### Maximum gap near the Fermi level and maximum atomic spin moment for point defects in crystals that contain tin

The table below lists the maximum gap near the Fermi level and maximum atomic spin moment of 13 point defects in crystals that contain tin. All values were calculated with HSE06 in VASP. Before these calculations, the crystal structures had been relaxed with a different method, PBE.

```
crystal     crystal structure                                      defect  max. gap near the Fermi level (eV)  max. spin moment of an atom (μB)
Si2GeSnO8                Cmmm                Si vacancy, cell of 23 atoms                                 2.2                               0.7
SnSiO4                   Cmmm                Si vacancy, cell of 23 atoms                                 1.7                               0.7
Sn3N4                   Fd-3m  Sn vacancy (4-fold site), cell of 27 atoms                                 0.7                               0.6
ZnSnO3                   C2/m                                    16.7% Ga                                 2.1                               0.5
SnC               zinc blende                Sn vacancy, cell of 31 atoms                                 0.5                               0.4
GeSn3O8                  Immm     far pair of P dopants, cell of 24 atoms                                 0.4                               0.4
Si5SnC6                  P3m1            C interstitial, cell of 37 atoms                                 1.1                               0.4
MgZnSn4O10               Amm2                  In-doped, cell of 48 atoms                                 2.1                               0.3
ZnSnS2                      –                             11.1% In, sheet                                 1.1                               0.3
PtSn2Se2S4                  –           Sb-doped, sheet, cell of 27 atoms                                 1.2                               0.2
Ge5SnN8                  R-3m                                      20% Ga                                 1.7                               0.2
SnS2                    Fd-3m                  In-doped, cell of 24 atoms                                 1.4                               0.1
K2SnAs2S6                 P-3                 K vacancy, cell of 32 atoms                                 1.6                               0.0
```

Of all the crystals in the table, the Si vacancy in Si2GeSnO8 has the largest maximum gap near the Fermi level, 2.2 eV, and GeSn3O8 (far pair of P dopants) has the smallest, 0.4 eV. For this set of crystals, there is no clear link between the maximum atomic spin moment and the maximum gap near the Fermi level. We can split the table into two groups: 5 crystals that contain oxygen, with a mean maximum gap near the Fermi level of 1.7 eV, and the rest, with a mean of 1.2 eV.